# Table of point defects in crystals that contain thorium with their density of states near the Fermi level and substitution energy

The table below lists the density of states near the Fermi level and substitution energy of 7 point defects in crystals that contain thorium, all calculated with r2SCAN in VASP 6.6.1.

```
crystal   crystal structure                      defect  DOS within 0.4 eV of the Fermi level (states/eV per atom)  substitution energy (eV)
Th3B2C3                P2/m   S-doped, cell of 32 atoms                                                       0.29                      -0.8
ThAl8Pd4             I4/mmm  Fe-doped, cell of 26 atoms                                                       0.35                       1.6
ThSbTe               P4/nmm   Y-doped, cell of 24 atoms                                                       0.38                      -0.5
Th3In5                 Cmcm  Pb-doped, cell of 32 atoms                                                       0.49                       0.3
ThRh2Si2             I4/mmm  Ga-doped, cell of 25 atoms                                                       0.51                       0.6
Th4AsP3               Im-3m  Ge-doped, cell of 32 atoms                                                       0.66                       1.5
ThNi2           cubic Laves  Pt-doped, cell of 24 atoms                                                       0.96                      -1.4
```

The density of states near the Fermi level and the substitution energy don't appear to be related in any obvious way here. Of all the crystals listed, Pt-doped ThNi2 has the highest density of states near the Fermi level and S-doped Th3B2C3 the lowest density of states near the Fermi level: 0.96 states/eV per atom and 0.29 states/eV per atom, respectively.

Note on the defects: they are neutral, and the reference for added or removed atoms is the pure elements.